Calculated formation energy and elastic constant C11 of crystals of four elements

This table gives calculated values of the formation energy and elastic constant C11 for 19 crystals of four elements. The calculations used SevenNet-l3i5 as implemented in SevenNet.

| crystal | structure | formation energy (eV/atom) | C11 (GPa) |
|---|---|---|---|
| KNa2AsO4 | I-42m | -1.73 | 90 |
| Li2NbSbS6 | R3 | -0.63 | 56 |
| Hf3Nb3Al6C10 | P-3m1 | -0.50 | 373 |
| CaTaNO2 | P4/mmm | -2.28 | 423 |
| Nb2WCN2 | I4mm | -0.51 | 382 |
| HfSnPb2O6 | R3m | -1.98 | 222 |
| Ba2GaSbO6 | P4/mmm | -2.13 | 252 |
| Ti2GeSnO6 | Fm-3m | -2.06 | 340 |
| Ti2Al5Ni2Rh5 | P4mm | -0.89 | 203 |
| NbMoSi3C5 | P3m1 | 0.01 | 279 |
| NaScPd6O8 | Pm-3 | -1.03 | 218 |
| Ba2SrHf3O9 | P-3m1 | -3.38 | 286 |
| Cd2BiSbO6 | R3 | -1.24 | 188 |
| Cr6CoRuN2 | P4/mmm | -0.21 | 453 |
| Ti3Al2Mo3C4 | P3m1 | -0.51 | 297 |
| Cs4PtRuF12 | P-3m1 | -2.31 | 36 |
| ZrHf2TiN4 | P4mm | -1.74 | 418 |
| MgPbSeS | R3m | -0.89 | 85 |
| LaTa2AgO7 | P4/mmm | -2.56 | 251 |

The highest formation energy in the table belongs to NbMoSi3C5 (0.01 eV/atom), the lowest to Ba2SrHf3O9 (-3.38 eV/atom). In this table, the formation energy and the elastic constant C11 show no clear relation to each other. Taking the 4 crystals that contain carbon as a group, their mean formation energy is -0.38 eV/atom. The remaining crystals average -1.67 eV/atom. CaTaNO2 and Cs4PtRuF12 have nearly the same formation energy (-2.28 eV/atom and -2.31 eV/atom) but clearly different values of the elastic constant C11: 423 GPa and 36 GPa.